### Calculated distance to the site's neighbours and change in volume per atom of point defects in crystals that contain nitrogen

The table lists the calculated distance to the site's neighbours and change in volume per atom of 11 point defects in crystals that contain nitrogen, obtained at the PET-MAD-S 1.6 level with UPET 0.3.1.

| crystal | crystal structure | defect | mean distance to neighbours (Å) | change in volume (%) |
|---|---|---|---|---|
| Zn2PN3 | Cmc2_1 | 25% Sb | 1.967 | 5.98 |
| Al2GaN3 | P6_3mc | Sn-doped, cell of 48 atoms | 2.028 | 1.29 |
| B2PN | P3m1 | Te-doped, cell of 48 atoms | 2.086 | 3.04 |
| Ti3CN2 | P-3m1 | Zr-doped, cell of 24 atoms | 2.187 | 2.43 |
| Ti2CN | Pmmm | 8.33% Zr | 2.198 | 2.33 |
| ZrTiN2 | R-3m | Nb-doped, cell of 28 atoms | 2.220 | 0.81 |
| Zr3HfTiN5 | R3m | 20% C | 2.282 | 1.36 |
| NbMoCN | P3m1 | O-doped, cell of 36 atoms | 2.289 | -0.19 |
| Na3WN3 | Cc | Cd-doped, cell of 28 atoms | 2.301 | -0.69 |
| YSc2InN4 | I-4m2 | Zn-doped, cell of 32 atoms | 2.352 | -1.13 |
| Sn3P2N2 | P2_1/m | Se-doped, cell of 28 atoms | 2.876 | 1.59 |

Where the distance to the site's neighbours was larger, the change in volume per atom was usually smaller. The tendency did not hold for Ti2CN with 8.33% Zr and Sn-doped Al2GaN3. Although Ti2CN with 8.33% Zr had the larger distance to the site's neighbours, 2.198 Å against 2.028 Å, its change in volume per atom was larger (2.33 % against 1.29 %). The comparison of Se-doped Sn3P2N2 with Nb-doped ZrTiN2 turned up a further case. The distance to the site's neighbours of Se-doped Sn3P2N2 was larger (2.876 Å versus 2.220 Å), and yet the change in volume per atom of Se-doped Sn3P2N2 was larger (1.59 % versus 0.81 %). Among these crystals, Se-doped Sn3P2N2 had the largest distance to the site's neighbours, at 2.876 Å, and Zn2PN3 with 25% Sb the smallest, at 1.967 Å.